The following table gives calculated density, Debye temperature and elastic constant C33 for 8 crystals of space group R3c. The calculations used MACE-MPA-0 and were carried out with MACE.

| crystal | density (g/cm³) | elastic Debye temperature (K) | C33 (GPa) |
|---|---|---|---|
| CuSiO3 | 5.29 | 702.8 | 358.8 |
| MnSnO3 | 5.93 | 483.6 | 216.0 |
| ScInO3 | 5.47 | 516.6 | 234.2 |
| YInO3 | 5.92 | 429.9 | 186.8 |
| ScGaO3 | 4.93 | 585.0 | 237.5 |
| AlGaO3 | 5.16 | 748.2 | 360.5 |
| ScAlO3 | 3.98 | 780.6 | 249.0 |
| AlInO3 | 5.97 | 590.3 | 231.5 |

AlInO3 shows the highest density in the set, 5.97 g/cm³, while ScAlO3 shows the lowest, 3.98 g/cm³. As a tendency, the density is lower for crystals whose elastic constant C33 is higher. The tendency does not hold for CuSiO3 and ScGaO3. Although the elastic constant C33 of CuSiO3 is higher (358.8 GPa compared with 237.5 GPa), its density, 5.29 g/cm³, is higher than that of ScGaO3, 4.93 g/cm³. Averaged over the 3 crystals that contain scandium, the density is 4.79 g/cm³, while the remaining crystals average 5.65 g/cm³. Moving down the group gives a density that increases without exception: ScAlO3 3.98 g/cm³, ScGaO3 4.93 g/cm³, ScInO3 5.47 g/cm³.